Crystals that contain gold and their density and volume per atom

The calculations cover 9 crystals that contain gold. They were run with PBE in the unnamed plane-wave code. The table collects the resulting density and volume per atom.

```
crystal          structure  density (g/cm³)  volume per atom (Å³)
Au2RhRu2                P1            14.99                  15.5
Au2W3               P6/mmm            12.27                  25.6
Cs2Au               P4/nmm             4.59                  55.8
CoAu           zinc blende             9.52                  22.3
CdAu2          cubic Laves            13.81                  20.3
VAuSe3    cubic perovskite             6.28                  25.6
Na4Au                Im-3m             2.84                  33.7
AuBCl                P-6m2             7.24                  18.6
Au3Br2               P-3m1            10.73                  23.2
```

Crystals with a larger volume per atom mostly have a lower density. This is a tendency, not a strict rule. Compare Au2W3 with AuBCl. The volume per atom of Au2W3 is larger, 25.6 Å³ against 18.6 Å³. But the density of Au2W3 is higher, 12.27 g/cm³ against 7.24 g/cm³. Why is Au2W3 denser than AuBCl? Not because its atoms are packed closer, since they are not. The cause is mass: 189.09 u on average for Au2W3, 81.08 u for AuBCl. Density divides mean atomic mass by volume per atom. The larger mass wins. Of all crystals in the table, Cs2Au has the largest volume per atom, at 55.8 Å³. The smallest volume per atom belongs to Au2RhRu2, at 15.5 Å³.